Crystals of space group I4/mmm compared by Young's modulus, Grüneisen parameter and heat capacity at 300 K

Below are 16 crystals of space group I4/mmm with their Young's modulus, Grüneisen parameter and heat capacity at 300 K, all computed at the PET-OMAD-S level using UPET 0.3.1.

| crystal | Young's modulus (GPa) | Grüneisen parameter at 300 K | isobaric heat capacity at 300 K (J/(K·mol of atoms)) |
|---|---|---|---|
| Sc2InN3 | 302.4 | 2.0 | 20 |
| HfAu2 | 101.0 | 2.4 | 25 |
| YOs2Si2 | 201.6 | 2.0 | 22 |
| TaW2 | 252.4 | 1.6 | 24 |
| Ti2VCN2 | 437.2 | 1.4 | 18 |
| SrCo2Si2 | 165.0 | 1.1 | 22 |
| Sc2Al5Rh | 171.4 | 1.7 | 23 |
| Sc2AlIn5 | 79.4 | 2.2 | 25 |
| KRh2P2 | 90.4 | 1.2 | 23 |
| AuPdSn | 83.1 | 2.6 | 25 |
| YCo2B2 | 258.8 | 1.2 | 20 |
| Ca2Bi | 57.2 | 1.4 | 25 |
| HfTi2CN2 | 412.2 | 1.8 | 19 |
| Sc3InN4 | 325.3 | 1.9 | 20 |
| Ti2Ag | 86.3 | 1.5 | 24 |
| Zr2TaC3 | 389.9 | 1.8 | 19 |

On the whole, entries whose Young's modulus is higher show a lower heat capacity at 300 K. Despite a Young's modulus of 252.4 GPa, higher than the 165.0 GPa of SrCo2Si2, TaW2 has a heat capacity at 300 K of 24 J/(K·mol of atoms), which is higher than the 22 J/(K·mol of atoms) of SrCo2Si2. The highest Young's modulus in the table belongs to Ti2VCN2 (437.2 GPa), the lowest to Ca2Bi (57.2 GPa).